Density, mean nearest-neighbour distance and formation energy of crystals of three elements

This table covers 10 crystals of three elements. Their density, mean nearest-neighbour distance and formation energy were calculated in VASP at the rMS-RPBEl level.

```
crystal            density (g/cm³)  mean nearest-neighbour distance (Å)  formation energy (eV/atom)
MgP2O6 (C2/m)                 2.83                                 1.59                       -2.06
BaSbO3 (R-3)                  6.52                                 2.22                       -1.90
AlIrO4 (I4_1md)               7.85                                 1.90                       -1.47
AlAgSe2 (I-42d)               4.84                                 2.48                       -0.57
MgSiSe3 (R-3)                 4.44                                 2.51                       -0.56
Pt4Si5Ge3 (P-43m)             9.42                                 2.51                       -0.40
Pt4Si3Ge5 (P-43m)             9.79                                 2.55                       -0.39
TiAlCu2 (P4/mmm)              6.10                                 2.58                       -0.25
PdPtSe4 (P2_1/c)              8.70                                 2.55                       -0.10
In4NiCu (P4/mmm)              7.96                                 2.68                       -0.10
```

The largest mean nearest-neighbour distance in the table belongs to In4NiCu (2.68 Å), the smallest to MgP2O6 (1.59 Å). As the mean nearest-neighbour distance rises, the formation energy mostly rises too, though not in every case. Despite a mean nearest-neighbour distance of 2.58 Å, larger than the 2.55 Å of PdPtSe4, TiAlCu2 has a formation energy of -0.25 eV/atom, which is lower than the -0.10 eV/atom of PdPtSe4.